The following 7 crystals with the Heusler structure are listed with their Fermi velocity and density of states near the Fermi level, as calculated in VASP 6.6.1 with r2SCAN+SOC. Before these calculations, all structures had been relaxed with PBEsol.

```
crystal  mean Fermi velocity (×10⁵ m/s)  DOS within 0.2 eV of the Fermi level (states/eV per atom)
LiIn2Ir                            8.80                                                      0.354
LiGa2Ir                            8.14                                                      0.362
LiAl2Ir                            7.51                                                      0.375
MgNi2Sb                            6.52                                                      0.399
MgNi2Sn                            6.69                                                      0.478
MgInNi2                            5.77                                                      0.586
TaAgRu2                            2.93                                                      1.305
```

The table shows a tendency toward a lower Fermi velocity in crystals with a higher density of states near the Fermi level. Compare MgNi2Sn and MgNi2Sb: density of states near the Fermi level 0.478 states/eV per atom against 0.399 states/eV per atom, Fermi velocity 6.69 ×10⁵ m/s against 6.52 ×10⁵ m/s. Here the higher density of states near the Fermi level comes with a Fermi velocity that is higher. Crystals that contain iridium (3 of them) average 0.364 states/eV per atom in density of states near the Fermi level. The remaining crystals average 0.692 states/eV per atom.